Calculated density and volume per atom for crystals that contain nitrogen

For 18 crystals that contain nitrogen the table gives density and volume per atom, each value calculated at the optB88-vdW level with SIESTA.

```
crystal            density (g/cm³)  volume per atom (Å³)
NaH2N (P4_2/ncm)              1.71                 9.454
H3C4S2NO (P-1)                1.86                11.799
Sr2NCl (R-3m)                 4.05                23.019
RbYCdN2 (P222)                4.25                24.593
Ga2PN (P-4m2)                 4.70                16.301
InB5SbN5 (P3m1)               5.30                 9.412
AlGaInN3 (P3m1)               5.44                12.898
Sc2InN3 (P-3m1)               5.66                12.057
La2PN (P4/mmm)                5.67                23.641
ZrTi4N5 (I4/m)                5.73                10.223
Zn2InPN4 (I-4)                5.75                11.997
Ge3Sn3N8 (Imm2)               6.55                12.431
AlGaInN3 (C2/m)               6.60                10.625
Si3Pb3N8 (Pm)                 6.83                14.207
TiMoCN (P4/mmm)               6.93                10.171
Zr4HfN5 (R-3m)                8.41                12.105
Hf3Nb3C2N4 (C2/m)            10.72                11.546
TaNbN2 (P-6m2)               11.39                11.006
```

In this table the volume per atom and the density don't show any clear relation to each other. The density is just the mean atomic mass divided by the volume per atom. With the mass in u and the volume in Å³, multiplying by 1.6605 gives the density in g/cm³. With volumes per atom of 11.799 Å³ and 11.997 Å³, H3C4S2NO and Zn2InPN4 are practically level, while their densities, 1.86 g/cm³ and 5.75 g/cm³, differ clearly. RbYCdN2 comes out with the largest volume per atom in the table, 24.593 Å³, while InB5SbN5 has the smallest, 9.412 Å³.